For 8 point defects in crystals that contain lithium I calculated the gap between filled and empty levels and maximum atomic spin moment with PBEsol+U, running the calculations in SIESTA 5.4.2. The results are in the table that follows. The crystal structures used here had already been relaxed with PBEsol.

| crystal | crystal structure | defect | gap between filled and empty levels (eV) | max. spin moment of an atom (μB) |
|---|---|---|---|---|
| Li2AlFeO4 | Pmn2_1 | S-doped, cell of 32 atoms | 1.95 | 4.090 |
| LiVF3 | R3c | 25% Ti | 1.62 | 2.754 |
| Li2MnF6 | P4_2/mnm | F vacancy (site 1 of 2), cell of 35 atoms | 1.52 | 3.737 |
| Li4Co3OF8 | Cm | Co vacancy (site 1 of 3), cell of 47 atoms | 0.46 | 2.949 |
| Li2CrO4 | Cmcm | O vacancy (2-fold site), cell of 27 atoms | 0.28 | 1.625 |
| LiMgVO4 | Cmcm | Mg-on-V antisite, cell of 28 atoms | 0.00 | 0.723 |
| LiMnRhO4 | Imma | Mn-on-Rh antisite, cell of 28 atoms | 0.00 | 3.292 |
| LiTaO3 | R3c | Ti-doped, cell of 40 atoms | 0.00 | 0.127 |

The maximum atomic spin moment ranges from 0.127 μB for Ti-doped LiTaO3 to 4.090 μB for S-doped Li2AlFeO4. A larger gap between filled and empty levels usually goes with a larger maximum atomic spin moment here. Compare LiVF3 with 25% Ti with the Mn-on-Rh antisite in LiMnRhO4. Although LiVF3 with 25% Ti has the larger gap between filled and empty levels, 1.62 eV against 0.00 eV, its maximum atomic spin moment of 2.754 μB is smaller than that of the Mn-on-Rh antisite in LiMnRhO4, 3.292 μB.